For 12 crystals of four elements, the table gives the minimum direct gaps as calculated with HSE06. The calculations were run in VASP. The calculations start from structures that were relaxed earlier with r2SCAN. No calculation is involved in the mean atomic mass, which is obtained from the formula.

```
crystal	structure	minimum direct gap (eV)	mean atomic mass (u)
GaIn2As2P	I-4m2	0.9	80.0
Sc2Ge2Te3S2	Cm	1.3	75.8
AlCdSbS	R3m	1.0	73.3
Zn6TeSeS4	P3m1	1.2	60.6
Cu2ZnSnS4	Pmn2_1	1.3	54.9
La2ScAlS6	P4/mmm	2.1	54.2
Ba2ZrTiO6	Fm-3m	3.8	51.0
AlGaIn2N4	P3m1	1.5	47.8
ScGaIn2O6	P-6m2	3.7	44.0
ZnCu2SiS4	I-4	3.0	43.6
LaYSc2O6	Cm	4.9	41.4
LaScB2S6	R-3	3.2	39.8
```

Looking at the minimum direct gap column, LaYSc2O6 comes out on top with 4.9 eV and GaIn2As2P at the bottom with 0.9 eV. In this table, a larger minimum direct gap mostly goes along with a lower mean atomic mass. This does not hold for Ba2ZrTiO6 and ZnCu2SiS4. Although Ba2ZrTiO6 has the larger minimum direct gap of the two (3.8 eV against 3.0 eV), its mean atomic mass is higher, at 51.0 u against 43.6 u. Among the crystals, 3 contain oxygen. Their mean minimum direct gap is 4.1 eV, compared with 1.7 eV for the remaining ones.